## Results for crystals of space group C2/m: minimum direct gaps

The table lists the minimum direct gaps of 15 crystals of space group C2/m, which we calculate with GLLB-SC in GPAW. We take the crystal structures as relaxed with r2SCAN+D3(BJ) and do not relax them again. The mean atomic mass does not come from the calculations. It follows from the formula.

| crystal | mean atomic mass (u) | minimum direct gap (eV) |
|---|---|---|
| CaMg2Cl6 | 33.49 | 8.8 |
| ZnPS3 | 38.51 | 3.8 |
| GaS | 50.89 | 3.1 |
| AlSe | 52.98 | 3.4 |
| ZrHfS4 | 66.33 | 2.0 |
| GeSnSe2S2 | 68.90 | 0.9 |
| GaSe | 74.35 | 2.3 |
| ZrHf4S10 | 75.05 | 2.0 |
| AlTe | 77.29 | 2.8 |
| HfPtS4 | 83.64 | 1.4 |
| W2TeS3 | 98.58 | 1.7 |
| GaTe | 98.66 | 1.6 |
| ZrHf4Se10 | 106.33 | 1.2 |
| Sb4Te5Se | 120.40 | 0.2 |
| BiSbTe3 | 142.71 | 0.6 |

CaMg2Cl6 gives the largest minimum direct gap, 8.8 eV. At the other end, Sb4Te5Se gives 0.2 eV. Crystals with a larger minimum direct gap mostly have a lower mean atomic mass.

W2TeS3 departs from this tendency. Its minimum direct gap is larger than that of GeSnSe2S2 (1.7 eV against 0.9 eV), but its mean atomic mass is higher (98.58 u against 68.90 u). The minimum direct gap falls steadily through the series GaS 3.1 eV, GaSe 2.3 eV, GaTe 1.6 eV, in which one element descends its group.